## Volume per atom and minimum direct gap for a set of crystals of two elements

We calculated the volume per atom and minimum direct gap of 11 crystals of two elements. The method was r2SCAN+SOC, and the program was the unnamed code.

| crystal | volume per atom (Å³) | minimum direct gap (eV) |
|---|---|---|
| TiO2 (P4_2/nmc) | 9.836 | 2.97 |
| SbF3 (Fm-3m) | 11.131 | 3.99 |
| BiF3 (Fm-3m) | 11.656 | 4.04 |
| HfO2 (Pbca) | 13.032 | 4.92 |
| FeS2 (Pnnm) | 13.480 | 1.63 |
| SrO2 (I4/mmm) | 13.923 | 3.47 |
| HfO2 (I4/m) | 14.184 | 4.91 |
| ZrO2 (I4/m) | 14.416 | 4.76 |
| PbF2 (Pnma) | 16.018 | 4.63 |
| Si4Sn (R3m) | 22.814 | 0.47 |
| SnS (rock salt) | 24.444 | 0.17 |

The volume per atom ranges from 9.836 Å³ for TiO2 to 24.444 Å³ for SnS. The minimum direct gap does not follow the volume per atom in any clear way here.